### Results for crystals of space group Imm2: minimum direct gaps

This section reports minimum direct gaps of 7 crystals of space group Imm2, computed with G0W0@PBE in VASP 6.6.1. All calculations used geometries relaxed beforehand with PBEsol. Mean atomic masses follow from the formula of each crystal and are not results of the calculations.

| crystal | minimum direct gap (eV) | mean atomic mass (u) |
|---|---|---|
| Al2GaSb2As | 1.3 | 74 |
| Ga3As2P | 1.8 | 65 |
| AgNO2 | 3.6 | 38 |
| LaScAl2O6 | 6.0 | 33 |
| KNO2 | 7.0 | 21 |
| NaNO2 | 6.8 | 17 |
| LiNO2 | 5.7 | 13 |

The minimum direct gap ranges from 1.3 eV for Al2GaSb2As to 7.0 eV for KNO2. Crystals with a larger minimum direct gap tend to have a lower mean atomic mass, though not in every case.

KNO2 and LiNO2 do not follow this tendency. KNO2 has the larger minimum direct gap (7.0 eV against 5.7 eV), but its mean atomic mass (21 u) is higher than that of LiNO2 (13 u). For the 4 crystals in the table that contain nitrogen, the minimum direct gap averages 5.8 eV. The remaining crystals average 3.0 eV. Going down the group with the other elements unchanged (LiNO2 5.7 eV, NaNO2 6.8 eV, KNO2 7.0 eV), the minimum direct gap increases at each step.